The table below lists 11 crystals that contain bismuth with their Debye temperature, Young's modulus and elastic constant C12, all calculated with LDA in CP2K.

```
crystal             elastic Debye temperature (K)  Young's modulus (GPa)  C12 (GPa)
Al3BiO6 (R3)                                610.0                 258.43     146.16
Ga2InBiO6 (P-3m1)                           423.2                 172.99     141.65
ScAlBi2O6 (P-6m2)                           377.3                 140.77     139.00
Ca4Bi2O (I4/mmm)                            283.4                  87.42      25.68
Al3BiSbAs (P3m1)                            279.4                  80.74      36.17
Al4Bi2SbAs (P-42m)                          263.5                  79.06      40.85
Al3Bi2As (P3m1)                             248.1                  74.54      35.19
GaBi (zinc blende)                          191.2                  62.74      34.89
TlBiS2 (P6_3/mmc)                           198.4                  62.40      38.61
AlIn2Bi3 (P3m1)                             168.9                  50.34      29.29
GaInBi2 (P-4m2)                             164.8                  49.69      23.40
```

There is a general tendency for the Debye temperature to be higher in crystals whose Young's modulus is higher. An exception appears with GaBi and TlBiS2. The Debye temperature of GaBi is lower (191.2 K, against 198.4 K for TlBiS2), even though GaBi has the higher Young's modulus (62.74 GPa, against 62.40 GPa).